# Crystals of space group Cmcm that contain selenium and their density, mean nearest-neighbour distance and band gap

The table lists the density, mean nearest-neighbour distance and band gap of 11 crystals of space group Cmcm that contain selenium. All values were calculated with PBEsol in GPAW 26.7.0.

| crystal | density (g/cm³) | mean nearest-neighbour distance (Å) | band gap (eV) |
|---|---|---|---|
| CsYHgSe3 | 5.996 | 2.8281 | 1.415 |
| CsAuSe | 6.387 | 2.8258 | 1.623 |
| Zr3Te2Se | 7.712 | 2.8028 | 0.000 |
| VSe | 6.425 | 2.5555 | 0.256 |
| Ag2Se | 7.555 | 2.5350 | 0.385 |
| Na2Ge2Se5 | 3.980 | 2.4910 | 1.561 |
| CuAgSe | 7.205 | 2.4265 | 0.000 |
| VBiSe4 | 5.621 | 2.3476 | 0.000 |
| ScBiSeO2 | 7.306 | 2.3219 | 0.934 |
| K2SeOF4 | 3.247 | 2.0779 | 5.076 |
| MgSeO4 | 3.787 | 1.7188 | 3.049 |

The 3 crystals that contain oxygen have a mean band gap of 3.020 eV. The others have a mean of 0.655 eV. Where the band gap is larger, the density is usually lower. An exception is ScBiSeO2. Its band gap is larger than that of VBiSe4 (0.934 eV against 0.000 eV), but its density is higher: 7.306 g/cm³ against 5.621 g/cm³.